This table gathers the mean nearest-neighbour distance, density, formation energy and Fermi velocity of 13 crystals that contain oxygen, all computed at the r2SCAN level with the unnamed code.

| crystal | mean nearest-neighbour distance (Å) | density (g/cm³) | formation energy (eV/atom) | mean Fermi velocity (×10⁵ m/s) |
|---|---|---|---|---|
| ZnCuO2 (P4/mmm) | 2.108 | 7.071 | -1.0482 | 4.677 |
| ZrO (rock salt) | 2.288 | 7.435 | -2.4538 | 7.686 |
| TaO (rock salt) | 2.231 | 14.716 | -0.9645 | 8.321 |
| IrO2 (fluorite) | 2.127 | 12.560 | -0.4781 | 4.682 |
| CO2 (fluorite) | 1.931 | 3.295 | 2.4934 | 4.080 |
| In2CO (P3m1) | 2.191 | 6.492 | -0.2272 | 4.319 |
| ReO3 (ReO3 type) | 1.873 | 7.395 | -1.7570 | 8.933 |
| InCuO2 (P3m1) | 2.062 | 6.343 | -0.9943 | 1.945 |
| NaWO2 (R-3m) | 2.178 | 9.660 | -1.6926 | 7.262 |
| NaMoO2 (R-3m) | 2.167 | 6.100 | -1.8145 | 6.434 |
| LiTiO2 (R3m) | 2.055 | 3.882 | -2.7630 | 3.843 |
| CdGeCO (P3m1) | 2.016 | 5.793 | 0.4279 | 3.150 |
| CoNiO2 (R-3m) | 1.829 | 6.598 | -1.0870 | 4.104 |

Among these crystals, ReO3 has the highest Fermi velocity, at 8.933 ×10⁵ m/s, and InCuO2 the lowest, at 1.945 ×10⁵ m/s. Read row by row, the table suggests that the Fermi velocity mostly follows the density upward. The trend fails for IrO2 against ReO3: IrO2 leads in density (12.560 g/cm³ against 7.395 g/cm³), but its Fermi velocity is lower (4.682 ×10⁵ m/s against 8.933 ×10⁵ m/s). InCuO2 and CO2 form another exception: InCuO2 has the higher density (6.343 g/cm³ against 3.295 g/cm³), yet its Fermi velocity of 1.945 ×10⁵ m/s is lower than the 4.080 ×10⁵ m/s of CO2. Separating out the 3 crystals that contain carbon gives an average Fermi velocity of 3.850 ×10⁵ m/s for this group and 5.789 ×10⁵ m/s for all others.